### Table of minimum direct gaps for crystals of four elements

We ran PBE calculations in GPAW for 10 crystals of four elements, and the table gives their minimum direct gaps. Structural relaxation was done beforehand, with rev-vdW-DF2. The mean atomic mass is not a result of the calculations. It follows directly from the formula. Calculations like these leave open whether every crystal can be made, and a few of them exist only on paper.

```
crystal            mean atomic mass (u)  minimum direct gap (eV)
MoSiBr4N2 (Amm2)                   59.0                    1.792
WMoTe2Se2 (P-6m2)                 115.5                    0.802
Mo4Te2SeS5 (Cm)                    73.2                    0.701
Pb2SbAsTe5 (P3m1)                 138.8                    0.255
YGeSb3Te7 (P3m1)                  118.3                    0.442
Ga2B2AsN3 (Pmm2)                   34.8                    1.441
MoSiH4N2 (Amm2)                    19.5                    1.706
TaPb2BiO6 (Pmm2)                   90.0                    1.641
TaPb2SbO6 (Pmm2)                   81.3                    1.196
Ge2SbAsTe5 (P3m1)                 108.9                    0.261
```

The minimum direct gap and the mean atomic mass tend to move in opposite directions: a larger minimum direct gap usually comes with a lower mean atomic mass. An exception appears with TaPb2BiO6 (minimum direct gap 1.641 eV, mean atomic mass 90.0 u) and Mo4Te2SeS5 (minimum direct gap 0.701 eV, mean atomic mass 73.2 u): the crystal with the larger minimum direct gap, TaPb2BiO6, has the higher mean atomic mass. No crystal here exceeds the minimum direct gap of MoSiBr4N2, which is 1.792 eV, and none falls below that of Pb2SbAsTe5, which is 0.255 eV.